The maximum gap near the Fermi level and maximum atomic spin moment of 8 point defects in crystals that contain tellurium are given in the table below. None of these values is measured: each was calculated with HSE06 in the unnamed code. Prior to the calculations reported here, each structure was relaxed with r2SCAN.

| crystal | crystal structure | defect | max. gap near the Fermi level (eV) | max. spin moment of an atom (μB) |
|---|---|---|---|---|
| CdTe | P3_121 | Mn-doped, cell of 24 atoms | 0.886 | 4.64 |
| YSiTe3 | – | Y vacancy, sheet, cell of 39 atoms | 1.151 | 0.25 |
| PbTe | rock salt | V-doped, cell of 32 atoms | 1.334 | 2.85 |
| Ga2Ag2TeS3 | C2 | P-doped, cell of 32 atoms | 1.166 | 0.27 |
| BeTeO4 | I-4 | Te vacancy, cell of 29 atoms | 3.182 | 0.31 |
| BaTe2O6 | Cmcm | K-doped, cell of 36 atoms | 1.716 | 0.15 |
| CoMoTeO6 | – | Mo vacancy, sheet, cell of 35 atoms | 2.964 | 2.72 |
| Sr2NiTeO6 | I4/m | K-doped, cell of 50 atoms | 3.229 | 1.67 |

The maximum gap near the Fermi level is largest for K-doped Sr2NiTeO6, at 3.229 eV, and smallest for Mn-doped CdTe, at 0.886 eV. For these crystals, the maximum gap near the Fermi level and the maximum atomic spin moment seem to vary independently of each other.